Below are 8 crystals of space group Cm with their volume per atom and formation energy, each calculated with HSE06 using VASP.

\begin{tabular}{lrr}
\hline
crystal & volume per atom (Å³) & formation energy (eV/atom) \\
\hline
LaY2Al3O9 & 12.14 & -3.26 \\
Sc3Al4GaN8 & 11.88 & -1.46 \\
Mg4TeS3 & 25.07 & -1.38 \\
Mg2TeS & 27.64 & -1.24 \\
Li2SnTe3 & 32.37 & -0.59 \\
Cu2HgSiTe3S & 25.89 & -0.29 \\
Ag2HgSiTe3S & 29.81 & -0.25 \\
Au2HgSiTe3S & 28.75 & -0.16 \\
\hline
\end{tabular}

There is a tendency for the volume per atom and the formation energy to rise together, so a larger volume per atom usually comes with a higher formation energy. One exception is Li2SnTe3, with a volume per atom of 32.37 Å³ and a formation energy of -0.59 eV/atom, compared with Au2HgSiTe3S, with a volume per atom of 28.75 Å³ and a formation energy of -0.16 eV/atom. Its volume per atom is larger, but its formation energy is lower.

The formation energy is highest for Au2HgSiTe3S, with -0.16 eV/atom, and lowest for LaY2Al3O9, with -3.26 eV/atom. Along Cu2HgSiTe3S -0.29 eV/atom, Ag2HgSiTe3S -0.25 eV/atom, Au2HgSiTe3S -0.16 eV/atom, where one element moves down its group and the rest stays the same, the formation energy goes up at every step.